**Mean nearest-neighbour distance, density and formation energy across crystals of three elements**

Below are 12 crystals of three elements. The mean nearest-neighbour distance, density and formation energy shown for them are r2SCAN results from the unnamed code. One column is different. The mean atomic mass comes from the formula, not from the calculations.

\begin{tabular}{lrrrr}
\hline
crystal & mean nearest-neighbour distance (Å) & mean atomic mass (u) & density (g/cm³) & formation energy (eV/atom) \\
\hline
Hf2Ta5N7 (C2/m) & 2.19 & 97 & 14.781 & -1.2476 \\
HfTiN (Pmn2\_1) & 2.14 & 80 & 9.620 & -1.3682 \\
GaCu6Sn (P-6m2) & 2.58 & 71 & 9.012 & -0.0165 \\
ZrTaV4 (Cm) & 2.63 & 79 & 8.399 & -0.0041 \\
HfTiSi2 (Pmmm) & 2.69 & 71 & 7.392 & -0.4648 \\
TiTaO4 (I4\_1md) & 1.97 & 49 & 7.152 & -3.1485 \\
CoAgSi2 (Pmn2\_1) & 2.33 & 56 & 6.218 & 0.1277 \\
MgZnAg (Cmcm) & 2.62 & 66 & 6.149 & 0.0183 \\
TiNbB4 (P6/mmm) & 1.98 & 31 & 5.747 & -0.9543 \\
MgCd2Te3 (Pm) & 2.82 & 105 & 5.029 & -0.7287 \\
Y2Si2S7 (C2/m) & 2.22 & 42 & 2.828 & -1.3869 \\
Na3PO4 (Pnma) & 1.80 & 20 & 2.483 & -2.3550 \\
\hline
\end{tabular}

CoAgSi2 has the highest formation energy here, 0.1277 eV/atom. TiTaO4 has the lowest, -3.1485 eV/atom. Now compare the formation energy with the mean nearest-neighbour distance. Crystals whose formation energy is higher mostly have a larger mean nearest-neighbour distance too. This is a tendency, not a strict rule. Not every pair follows this. For CoAgSi2, the formation energy is 0.1277 eV/atom, above the -0.7287 eV/atom of MgCd2Te3. But the mean nearest-neighbour distance of CoAgSi2 is 2.33 Å, which is smaller than the 2.82 Å of MgCd2Te3.